This table collects calculated density of states near the Fermi level and degree of spin polarisation near the Fermi level for 9 crystals that contain cobalt, obtained with revTPSS as implemented in VASP 6.6.1. Before these calculations, all structures had been relaxed with r2SCAN. The column of mean atomic mass derives from the chemical formula rather than from the calculations.

| crystal | structure | mean atomic mass (u) | DOS within 0.2 eV of the Fermi level (states/eV per atom) | degree of spin polarisation (%) |
|---|---|---|---|---|
| MnCoPt6 | P4/mmm | 161 | 0.9 | 3 |
| MnCoPd6 | P4/mmm | 94 | 0.9 | 25 |
| CoCu2PbSe4 | I-42m | 89 | 0.4 | 18 |
| Fe3Co2Pt | P-3m1 | 80 | 1.1 | 72 |
| CoCu2SnSe4 | I-42m | 78 | 0.2 | 27 |
| LaCo5 | P6/mmm | 72 | 1.6 | 81 |
| Fe3Co2Pd | P-3m1 | 65 | 1.1 | 73 |
| Fe3Co2Ni | P-3m1 | 57 | 1.2 | 75 |
| Al5CoNi3Cu | P4mm | 43 | 0.4 | 5 |

There is a tendency for the degree of spin polarisation near the Fermi level to be higher where the density of states near the Fermi level is higher. Compared with CoCu2SnSe4, MnCoPt6 has the higher density of states near the Fermi level (0.9 states/eV per atom against 0.2 states/eV per atom), but its degree of spin polarisation near the Fermi level, 3 %, is lower than the 27 % of CoCu2SnSe4.

A calculated result does not mean that a crystal can be made. Some entries here exist only on paper.